**Table of change in volume per atom and distance to the site's neighbours for point defects in crystals that contain cadmium**

For 10 point defects in crystals that contain cadmium, I computed the change in volume per atom and distance to the site's neighbours with GPAW 26.7.0 at the PBE level, and the results are collected in the following table.

| crystal | crystal structure | defect | change in volume (%) | mean distance to neighbours (Å) |
|---|---|---|---|---|
| Zn2Cd2SeS3 | Pm | 12.5% In | 1.26 | 2.568 |
| Zn2CdSe3 | P3m1 | 25% Al | 2.83 | 2.520 |
| Zn2CdS3 | R3 | Li-doped, cell of 24 atoms | -0.29 | 2.398 |
| Cd2HgS3 | P3m1 | In-doped, cell of 24 atoms | 1.05 | 2.537 |
| Cd4Hg2Se3S3 | P3m1 | 25% Ga | -0.82 | 2.508 |
| Zn4CdTeS4 | R3m | Ga-doped, cell of 30 atoms | 1.53 | 2.612 |
| Zn5CdO6 | P3m1 | Cu-doped, cell of 36 atoms | -0.07 | 2.025 |
| CdSe | wurtzite | 25% I | 11.00 | 3.119 |
| Sr3CdF8 | Pm-3m | Hg-doped, cell of 48 atoms | 0.59 | 2.488 |
| Zn2Cd2TeS3 | P3m1 | 12.5% In | 2.67 | 2.633 |

At 11.00 %, the change in volume per atom of CdSe with 25% I is the largest in the set. The smallest change in volume per atom belongs to Cd4Hg2Se3S3 with 25% Ga, with -0.82 %. The table shows a general trend of larger changes in volume per atom in crystals with larger distances to the site's neighbours. Compared with Zn2CdSe3 with 25% Al, Zn2Cd2SeS3 with 12.5% In has a larger distance to the site's neighbours, 2.568 Å against 2.520 Å. Its change in volume per atom, however, is smaller: 1.26 % for Zn2Cd2SeS3 with 12.5% In and 2.83 % for Zn2CdSe3 with 25% Al.